## Mean nearest-neighbour distance, surface energy and minimum direct gap of films with (11-20) faces

The table below lists the mean nearest-neighbour distance, surface energy and minimum direct gap of 8 films with (11-20) faces, all calculated with optB88-vdW in CP2K 2026.2.

| crystal | crystal structure | film | mean nearest-neighbour distance (Å) | surface energy (J/m²) | minimum direct gap (eV) |
|---|---|---|---|---|---|
| Li2ClF(11-20) | P3m1 | 14.2 Å | 1.975 | 0.105 | 5.35 |
| Hf2CN4(11-20) | P-3m1 | 5.3 Å | 1.706 | 1.648 | 1.88 |
| InAlSb2(11-20) | P3m1 | 8.9 Å | 2.736 | 0.466 | 1.18 |
| ZnCdTeSe(11-20) | R3m | 4.3 Å | 2.538 | 0.340 | 2.07 |
| ZnSiN2(11-20) | P3m1 | 9.1 Å | 1.772 | 1.155 | 1.01 |
| AlInSbN(11-20) | P3m1 | 3.9 Å | 2.083 | 0.300 | 1.38 |
| AlGaAsN(11-20) | P3m1 | 7.1 Å | 2.012 | 0.298 | 0.49 |
| CdTe(11-20) | wurtzite | 6.9 Å | 2.840 | 0.307 | 1.76 |

Knowing the surface energy of a crystal in this table tells you little about its minimum direct gap. Li2ClF(11-20) has the largest minimum direct gap in the table, at 5.35 eV, and AlGaAsN(11-20) has the smallest minimum direct gap, at 0.49 eV. The mean minimum direct gap is 1.19 eV among the 4 crystals that contain nitrogen and 2.59 eV among the rest.